Each row of the table is one of 6 point defects in crystals that contain selenium. The columns hold maximum atomic spin moment and maximum gap near the Fermi level. These were obtained from calculations with r2SCAN in the unnamed plane-wave code.

```
crystal   crystal structure                                      defect  max. spin moment of an atom (μB)  max. gap near the Fermi level (eV)
MgSe                    R3m                   I-doped, cell of 24 atoms                              0.05                                 2.2
Na4SeSO8               F222  Na vacancy (site 2 of 2), cell of 27 atoms                              0.14                                 4.8
Ge2Se3S                  C2                                    16.7% As                              0.34                                 0.6
CdSe               wurtzite                                      25% Ti                              1.63                                 1.5
NaCrSe2                R-3m                  Sb-doped, cell of 28 atoms                              2.99                                 0.7
CaFeSeO                Pnma           Fe interstitial, cell of 33 atoms                              3.28                                 0.5
```

As a rule, the maximum atomic spin moment is smaller in crystals whose maximum gap near the Fermi level is larger. Compare the Na vacancy in Na4SeSO8 with I-doped MgSe. The maximum gap near the Fermi level is 4.8 eV for the Na vacancy in Na4SeSO8 and 2.2 eV for I-doped MgSe, so it is larger for the Na vacancy in Na4SeSO8. The maximum atomic spin moment is 0.14 μB for the Na vacancy in Na4SeSO8 and 0.05 μB for I-doped MgSe, which is larger for the Na vacancy in Na4SeSO8. The largest maximum gap near the Fermi level in the table is that of the Na vacancy in Na4SeSO8, 4.8 eV. The smallest is that of the Fe interstitial in CaFeSeO, 0.5 eV.